For 13 point defects in crystals that contain arsenic, distance to the site's neighbours, change in volume per atom and maximum gap near the Fermi level were computed at the PBE level with GPAW, as listed below.

| crystal | crystal structure | defect | mean distance to neighbours (Å) | change in volume (%) | max. gap near the Fermi level (eV) |
|---|---|---|---|---|---|
| RuAs2 | Pnnm | Rh-doped, cell of 24 atoms | 2.5027 | 0.393 | 0.27 |
| Al2Ga3As5 | R3m | Ge-doped, cell of 30 atoms | 2.5439 | 1.285 | 0.27 |
| AlGa5As6 | R3 | Si-doped, cell of 24 atoms | 2.4398 | -0.202 | 0.33 |
| AlGa2As3 | P3m1 | Mg-doped, cell of 36 atoms | 2.5836 | 0.722 | 0.36 |
| Ga3BAs4 | P-43m | S-doped, cell of 32 atoms | 2.0872 | 0.231 | 0.42 |
| GaAlAs2 | Cm | Sn-doped, cell of 24 atoms | 2.6660 | 3.233 | 0.44 |
| Al3SbAs2 | P3m1 | Sn-doped, cell of 24 atoms | 2.6383 | 2.139 | 0.46 |
| Al4Ga3As7 | R3m | Zn-doped, cell of 42 atoms | 2.4666 | -0.185 | 0.61 |
| Al2GaAs3 | P3m1 | Si-doped, cell of 48 atoms | 2.4374 | 0.113 | 0.61 |
| Al5Sb2As3 | C2 | Te-doped, cell of 30 atoms | 2.7596 | 0.296 | 1.35 |
| Al3AsP2 | Cm | S-doped, cell of 24 atoms | 2.4484 | -1.552 | 1.36 |
| AlAs | zinc blende | 6.25% Zn | 2.4760 | -0.103 | 1.46 |
| KAs4ClO6 | P6/mmm | Si-doped, cell of 36 atoms | 1.6738 | -0.506 | 1.56 |

The distance to the site's neighbours is largest for Te-doped Al5Sb2As3 at 2.7596 Å and smallest for Si-doped KAs4ClO6 at 1.6738 Å. The distance to the site's neighbours and the change in volume per atom tend to increase together across the table. Zn-doped Al4Ga3As7 and S-doped Ga3BAs4 go against this: Zn-doped Al4Ga3As7 has the larger distance to the site's neighbours (2.4666 Å against 2.0872 Å), yet its change in volume per atom is smaller, -0.185 % against 0.231 %. The same holds for Te-doped Al5Sb2As3 and Ge-doped Al2Ga3As5. With 2.7596 Å, Te-doped Al5Sb2As3 has a larger distance to the site's neighbours than Ge-doped Al2Ga3As5 at 2.5439 Å, but its change in volume per atom of 0.296 % is smaller than the value of 1.285 % found for Ge-doped Al2Ga3As5. 10 entries contain aluminium. Their distance to the site's neighbours averages 2.5460 Å, compared with 2.0879 Å for the others.